### Table of mean nearest-neighbour distance, Young's modulus and longitudinal speed of sound for crystals that contain tantalum

Using the unnamed code with PBEsol, we calculated the mean nearest-neighbour distance, Young's modulus and longitudinal speed of sound of 16 crystals that contain tantalum. The table summarises these values.

| crystal | structure | mean nearest-neighbour distance (Å) | Young's modulus (GPa) | longitudinal speed of sound (km/s) |
|---|---|---|---|---|
| TaNb3C4 | R-3m | 2.220 | 541 | 8.1 |
| TaMo3N4 | P-3m1 | 2.156 | 575 | 7.9 |
| ZrTi2TaN4 | P4mm | 2.102 | 424 | 7.8 |
| Ta3Mo3C4N2 | P2 | 2.189 | 563 | 7.4 |
| Ta2MoC3 | P-3m1 | 2.198 | 526 | 7.0 |
| TaNbMoP3 | P-6 | 2.480 | 331 | 6.8 |
| TiTaAl2Ru4 | R-3m | 2.611 | 293 | 6.2 |
| TaNbRuC | P-6m2 | 2.309 | 264 | 5.8 |
| LiTaO2 | P6_3/mmc | 2.109 | 280 | 5.8 |
| TaAlCoCu | P4mm | 2.503 | 225 | 5.4 |
| TaAlCoIr | P4mm | 2.543 | 302 | 5.3 |
| TaW2 | I4/mmm | 2.743 | 335 | 4.9 |
| Ta6V7 | R-3m | 2.609 | 157 | 4.9 |
| Ti2TaBi | P4/mmm | 2.865 | 176 | 4.5 |
| TaNb | P4/mmm | 2.836 | 135 | 4.5 |
| TiTa | Cmmm | 2.807 | 118 | 4.4 |

Among these crystals, Ti2TaBi has the largest mean nearest-neighbour distance, at 2.865 Å, and ZrTi2TaN4 the smallest mean nearest-neighbour distance, at 2.102 Å. There is a general tendency for the longitudinal speed of sound to be lower in crystals whose mean nearest-neighbour distance is larger.

Not every pair follows this. Although TaNb3C4 has a larger mean nearest-neighbour distance than LiTaO2 (2.220 Å against 2.109 Å), its longitudinal speed of sound is higher (8.1 km/s against 5.8 km/s). We see the same kind of departure when comparing TiTaAl2Ru4 with TaAlCoCu. Here TiTaAl2Ru4 has the larger mean nearest-neighbour distance, 2.611 Å as opposed to 2.503 Å, and yet its longitudinal speed of sound (6.2 km/s) is higher than that of TaAlCoCu (5.4 km/s). The mean nearest-neighbour distance of ZrTi2TaN4 (2.102 Å) is close to that of LiTaO2 (2.109 Å). Their longitudinal speed of sound, however, is quite different, 7.8 km/s for ZrTi2TaN4 and 5.8 km/s for LiTaO2.